**Calculated bulk modulus, mean nearest-neighbour distance and shear modulus of crystals of space group Imma**

The table below gives the bulk modulus, mean nearest-neighbour distance and shear modulus of 12 crystals of space group Imma. All values were calculated with PET-OMat-S in UPET 0.3.1.

```
crystal    bulk modulus (GPa)  mean nearest-neighbour distance (Å)  shear modulus (GPa)
CaAlIn                   40.9                                3.087                27.15
LiSbTe2                  41.4                                3.039                20.17
YZnIn                    60.3                                2.992                31.64
YZnSn                    60.0                                2.961                17.38
SrPdPt                   95.1                                2.945                38.93
YAl4                     74.3                                2.774                46.81
MnAlInCo                108.8                                2.667                46.81
VRu                     234.0                                2.546               100.26
PdReS4                   38.4                                2.387                21.34
NbCrN2                  261.8                                2.110                90.78
TaCo2O4                 143.4                                2.008                55.60
Li2PtP2O7                34.7                                1.654                26.40
```

- The shear modulus ranges from 17.38 GPa for YZnSn to 100.26 GPa for VRu.
- There is a tendency for the bulk modulus to be higher when the shear modulus is higher.
- The tendency does not hold for Li2PtP2O7 and YZnSn. With 26.40 GPa against 17.38 GPa, Li2PtP2O7 has the higher shear modulus, but with 34.7 GPa against 60.0 GPa, its bulk modulus is lower.